Table of substitution energy and maximum gap near the Fermi level, zinc-doped crystals

Calculation setup: PBEsol, code Quantum ESPRESSO. The table gives substitution energy and maximum gap near the Fermi level for 9 zinc-doped crystals.

| crystal | crystal structure | defect | substitution energy (eV) | max. gap near the Fermi level (eV) |
|---|---|---|---|---|
| Al2SiO5 | Pnnm | Zn-doped, cell of 32 atoms | 5.9 | 4.539 |
| AlGaInP3 | P3m1 | Zn-doped, cell of 36 atoms | 0.9 | 1.087 |
| Al2Ga3InN6 | P-4m2 | Zn-doped, cell of 48 atoms | 0.8 | 1.484 |
| Ga3AlAs4 | Pmm2 | Zn-doped, cell of 32 atoms | 0.7 | 0.666 |
| AgBr | rock salt | Zn-doped, cell of 32 atoms | 0.2 | 0.309 |
| KMgF3 | cubic perovskite | Zn-doped, cell of 35 atoms | 3.7 | 6.358 |
| GaAl3N4 | P3m1 | Zn-doped, cell of 32 atoms | 2.5 | 3.061 |
| Mg3Te2Se | Imm2 | Zn-doped, cell of 30 atoms | 1.0 | 1.984 |
| NaAgH2O2 | P2_12_12 | Zn-doped, cell of 36 atoms | -0.6 | 0.648 |

There is a positive tendency between maximum gap near the Fermi level and substitution energy. Where the maximum gap near the Fermi level is larger, the substitution energy is mostly higher too. Zn-doped Al2Ga3InN6 goes against this: its maximum gap near the Fermi level is larger than that of Zn-doped AlGaInP3 (1.484 eV against 1.087 eV), yet its substitution energy is lower (0.8 eV against 0.9 eV). The highest substitution energy in the table belongs to Zn-doped Al2SiO5 (5.9 eV), the lowest to Zn-doped NaAgH2O2 (-0.6 eV).